Calculated mean nearest-neighbour distance, band gap, effective electron mass and effective hole mass for crystals of space group P-4m2

The following table gives calculated mean nearest-neighbour distance, band gap, effective electron mass and effective hole mass for 6 crystals of space group P-4m2. The calculations used rev-vdW-DF2 and were carried out with CP2K 2026.2.

| crystal | mean nearest-neighbour distance (Å) | band gap (eV) | electron mass (mₑ) | hole mass (mₑ) |
|---|---|---|---|---|
| CdZnS2 | 2.4173 | 1.210 | 0.130 | 0.30 |
| Zn2TeS | 2.4685 | 0.715 | 0.096 | 0.20 |
| Al2Ga2SbAs3 | 2.5206 | 0.495 | 0.041 | 0.10 |
| Cd2SeS | 2.6008 | 0.575 | 0.067 | 0.19 |
| CdPbS2 | 2.6606 | 1.022 | 0.356 | 0.81 |
| LiInTe2 | 2.7578 | 0.731 | 0.117 | 0.28 |

Of the crystals listed, LiInTe2 has the largest mean nearest-neighbour distance (2.7578 Å) and CdZnS2 the smallest (2.4173 Å). In this table, the effective electron mass and the mean nearest-neighbour distance show no clear relation.